For 19 films with (110) faces that contain arsenic we calculated the ionisation energy, band gap and electron affinity with HSE06@PBE in GPAW, and the results are gathered in the table below. The crystal structures used here had been relaxed beforehand with PBE.

```
crystal          crystal structure                     film  ionisation energy (eV)  band gap (eV)  electron affinity (eV)
BAs(110)               zinc blende                   15.3 Å                   5.434          1.077                     4.4
GaAs(110)                        –  10 Å, As at the surface                   5.309          1.425                     3.9
Ga5Sb2As3(110)                   –  10 Å, Sb at the surface                   4.798          0.929                     3.9
In5Sb2As3(110)                   –  11 Å, Sb at the surface                   4.782          0.836                     3.9
AlAs(110)              zinc blende                   22.3 Å                   5.728          1.640                     4.1
Ga3Sb2As(110)                    –  13 Å, As at the surface                   4.854          0.806                     4.0
Mg2As2O7(110)                 C2/m                    5.2 Å                   9.059          5.011                     4.0
InAs(110)                        –  11 Å, As at the surface                   5.167          1.039                     4.1
Na2LiGaAs2(110)               Cmce                   13.9 Å                   4.471          1.307                     3.2
In2AsP(110)                      –   8 Å, As at the surface                   5.306          1.644                     3.7
Ga5Sb3As2(110)                   –  11 Å, As at the surface                   4.896          0.837                     4.1
NaAlAsI(110)                  Fmmm                    5.9 Å                   4.875          1.392                     3.5
AlInSbAs(110)               P222_1                   13.1 Å                   5.173          1.312                     3.9
In3SbAs2(110)                    –  13 Å, Sb at the surface                   4.830          0.690                     4.1
MgSnAs2(110)                 I-42d                    8.7 Å                   5.540          1.447                     4.1
In2SbAs(110)                     –   9 Å, As at the surface                   4.993          0.948                     4.0
Ga2AsP(110)                 Pmc2_1                   10.3 Å                   5.472          1.888                     3.6
Al3SbAs2(110)                    –  12 Å, Sb at the surface                   5.114          1.112                     4.0
B3AsP2(110)                      –  10 Å, As at the surface                   5.634          1.287                     4.3
```

There is a general tendency for the ionisation energy to be higher in crystals whose band gap is larger, with some exceptions. Na2LiGaAs2(110) and Ga5Sb3As2(110) break the pattern: Na2LiGaAs2(110) has the larger band gap of the two (1.307 eV versus 0.837 eV), and still its ionisation energy (4.471 eV) is lower than that of Ga5Sb3As2(110) (4.896 eV).